# Mean nearest-neighbour distance, density and maximum atomic spin moment of crystals of space group P4/mmm that contain oxygen

The following table holds calculated values. It gives the mean nearest-neighbour distance, density and maximum atomic spin moment for 12 crystals of space group P4/mmm that contain oxygen. The calculations used PBEsol in VASP 6.6.1.

| crystal | mean nearest-neighbour distance (Å) | density (g/cm³) | max. spin moment of an atom (μB) |
|---|---|---|---|
| La2MnSiO6 | 1.98 | 6.900 | 3.0 |
| Mn3NiO | 2.03 | 7.418 | 3.3 |
| KLaCo2O6 | 2.03 | 6.036 | 1.7 |
| Sr2MnCoO6 | 2.03 | 5.913 | 2.4 |
| Sr2CoNiO6 | 2.04 | 5.972 | 1.8 |
| CaNdV2O5 | 2.05 | 5.874 | 3.0 |
| LaEuTi2O6 | 2.10 | 6.778 | 6.6 |
| Ba2TiVO6 | 2.12 | 6.387 | 0.5 |
| TiTaPb2O6 | 2.13 | 9.715 | 0.3 |
| Ba2Ca2Mn3HgO8 | 2.13 | 5.919 | 3.2 |
| Sr2RuPbO6 | 2.16 | 6.975 | 1.7 |
| Ba3Fe2SO5 | 2.28 | 5.975 | 3.2 |

LaEuTi2O6 has the largest maximum atomic spin moment in the table, at 6.6 μB. TiTaPb2O6 has the smallest, at 0.3 μB. No clear link between the density and the maximum atomic spin moment appears in this table. 3 crystals in the table contain lanthanum. Their mean maximum atomic spin moment is 3.8 μB. The mean for the other crystals is 2.2 μB.